The table lists minimum direct gap and effective electron mass for 10 crystals that contain scandium, calculated with r2SCAN+rVV10 in VASP 6.6.1. Geometries come from an earlier relaxation with r2SCAN. The mean atomic mass is given by the formula rather than calculated.

| crystal | structure | mean atomic mass (u) | minimum direct gap (eV) | electron mass (mₑ) |
|---|---|---|---|---|
| ScTaSiGeO8 | I-4m2 | 37.9 | 4.588 | 2.0 |
| Sc3GaO6 | R3 | 30.1 | 4.960 | 1.9 |
| La2ScAlO6 | C2/m | 44.6 | 4.548 | 0.9 |
| La2ScAl3O9 | P-3m1 | 36.5 | 2.614 | 0.9 |
| La2ScAlO6 | P4/mmm | 44.6 | 3.388 | 0.6 |
| Sc2AlGaO6 | Cm | 28.3 | 4.588 | 0.5 |
| Ba2ScNbO6 | P4/mmm | 50.9 | 1.008 | 0.5 |
| Sc5Al3N8 | R-3m | 26.1 | 1.940 | 0.4 |
| Mg2ScNbO6 | P4/mmm | 28.2 | 2.292 | 0.3 |
| ScAl2In2N5 | I-4m2 | 39.9 | 1.527 | 0.2 |

Sorting by minimum direct gap roughly sorts by effective electron mass as well, with larger effective electron masses mostly among crystals of larger minimum direct gap. An exception: Sc2AlGaO6 has a larger minimum direct gap than La2ScAl3O9 (4.588 eV against 2.614 eV), yet its effective electron mass is smaller (0.5 mₑ against 0.9 mₑ). The 6 crystals that contain aluminium have a mean effective electron mass of 0.6 mₑ, the others one of 1.2 mₑ.